**Table of Young's modulus and density for crystals that contain strontium**

The table lists the Young's modulus and density of 13 crystals that contain strontium, calculated with PBE in the unnamed plane-wave code.

| crystal | structure | Young's modulus (GPa) | density (g/cm³) |
|---|---|---|---|
| BaSrPb2O6 | Cmmm | 130 | 7.67 |
| SrGe2PbO6 | P4/mmm | 265 | 7.65 |
| Ba2Sr2RuMoO8 | Amm2 | 154 | 6.19 |
| Sr2MgBiO6 | Fm-3m | 134 | 5.95 |
| SrCaGe2O6 | P4/mmm | 278 | 5.50 |
| Sr2SnBiP2 | P4mm | 56 | 5.21 |
| Sr2MgMoO6 | Fm-3m | 198 | 5.14 |
| Sr4VAlO8 | C2/m | 180 | 5.01 |
| Sr4Sn2BiSbP4 | I4mm | 56 | 4.88 |
| SrZrAg2S4 | Cmm2 | 52 | 4.79 |
| SrClF | P4/nmm | 59 | 3.85 |
| BaSr | CsCl type | 14 | 3.17 |
| SrCa5 | C2/m | 19 | 1.81 |

As a rule, a higher density goes with a higher Young's modulus in this table. Compare BaSrPb2O6 and SrCaGe2O6: the density is 7.67 g/cm³ against 5.50 g/cm³, the Young's modulus 130 GPa against 278 GPa, so BaSrPb2O6 combines a higher density with a Young's modulus that is lower. The highest Young's modulus belongs to SrCaGe2O6, the lowest to BaSr.

With PBE, volumes usually come out slightly too large and densities slightly too small.